Each of the 6 crystals of four elements in the table was calculated with PBEsol in Quantum ESPRESSO, and the columns give the transverse speed of sound and elastic constant C33 that came out.

| crystal | structure | transverse speed of sound (km/s) | C33 (GPa) |
|---|---|---|---|
| AlGaSbAs | P3m1 | 2.6 | 128 |
| AlGaInP3 | P3m1 | 3.3 | 157 |
| Hf2NbCN2 | I4mm | 3.9 | 620 |
| GaTlAsP | R3m | 2.3 | 121 |
| ZrHfN2O | I4mm | 2.6 | 278 |
| AlBPN | R3m | 6.2 | 396 |

Crystals with a higher elastic constant C33 tend to have a higher transverse speed of sound as well, though this is not a strict rule. An example that breaks the trend is Hf2NbCN2, which has a higher elastic constant C33 than AlBPN (620 GPa and 396 GPa) but a transverse speed of sound that is lower (3.9 km/s and 6.2 km/s).

Sorted from the highest transverse speed of sound to the lowest transverse speed of sound, the list starts with AlBPN at 6.2 km/s and ends with GaTlAsP at 2.3 km/s. If we split the table into the 3 crystals that contain gallium and the rest, the mean transverse speed of sound comes out at 2.7 km/s and 4.2 km/s respectively.